This table holds lattice parameter a, Poisson's ratio and elastic constant C44 of 9 crystals with the cubic perovskite structure that contain oxygen, each computed with optB88-vdW using CP2K.

```json
[
  {"crystal": "MgSnO3", "a (Å)": 4.033, "Poisson's ratio": 0.28, "C44 (GPa)": 59.2},
  {"crystal": "CaSnO3", "a (Å)": 4.070, "Poisson's ratio": 0.25, "C44 (GPa)": 74.7},
  {"crystal": "CaTiO3", "a (Å)": 3.876, "Poisson's ratio": 0.26, "C44 (GPa)": 97.2},
  {"crystal": "BaTiO3", "a (Å)": 4.030, "Poisson's ratio": 0.23, "C44 (GPa)": 124.3},
  {"crystal": "SrSnO3", "a (Å)": 4.120, "Poisson's ratio": 0.23, "C44 (GPa)": 86.3},
  {"crystal": "HfPbO3", "a (Å)": 4.136, "Poisson's ratio": 0.27, "C44 (GPa)": 82.3},
  {"crystal": "SrTiO3", "a (Å)": 3.934, "Poisson's ratio": 0.24, "C44 (GPa)": 113.2},
  {"crystal": "PbZrO3", "a (Å)": 4.187, "Poisson's ratio": 0.28, "C44 (GPa)": 69.7},
  {"crystal": "BaSnO3", "a (Å)": 4.205, "Poisson's ratio": 0.19, "C44 (GPa)": 96.9}
]
```

Replacing one element by the next one down its group lowers the Poisson's ratio at every step: MgSnO3 0.28, CaSnO3 0.25, SrSnO3 0.23, BaSnO3 0.19. Where the elastic constant C44 is higher, the Poisson's ratio is lower in most cases. The comparison between CaTiO3 and SrSnO3 breaks the pattern. The elastic constant C44 is 97.2 GPa for CaTiO3 and 86.3 GPa for SrSnO3, but the Poisson's ratio of CaTiO3, 0.26, is higher than the 0.23 found for SrSnO3. For CaTiO3 and BaSnO3 the elastic constant C44 is close, 97.2 GPa against 96.9 GPa, while the Poisson's ratio clearly differs, 0.26 against 0.19.